We calculated the minimum direct gap and effective electron mass of 10 crystals of space group I-4. The method was PBEsol, and the program was Quantum ESPRESSO. The results fill the table below. The mean atomic mass is not a calculated result. It follows directly from each formula.

```
crystal    minimum direct gap (eV)  electron mass (mₑ)  mean atomic mass (u)
MgAl2GeN4                    2.995                 0.3                  25.9
HfSi4GeN8                    2.513                 0.5                  34.0
MgGa2GeN4                    1.970                 0.2                  36.6
Zr2TiSiO8                    3.438                 2.2                  32.2
Y2WSiO8                      3.052                 2.1                  43.1
MgIn2GeN4                    0.883                 0.1                  47.8
Si4GePbN8                    2.041                 0.4                  36.0
Si5CN8                       2.468                 0.6                  18.9
InB4Sb4P                     1.082                 0.4                  67.6
Al4SeC2S                     1.347                 0.3                  30.4
```

As a rule, the minimum direct gap goes up with the effective electron mass. It is a tendency, not a law. The tendency does not hold for Si4GePbN8 and MgAl2GeN4. With 0.4 mₑ against 0.3 mₑ, Si4GePbN8 has the larger effective electron mass, but with 2.041 eV against 2.995 eV, its minimum direct gap is smaller. The series MgAl2GeN4 0.3 mₑ, MgGa2GeN4 0.2 mₑ, MgIn2GeN4 0.1 mₑ swaps one element for the next one down its group. The effective electron mass decreases at each step.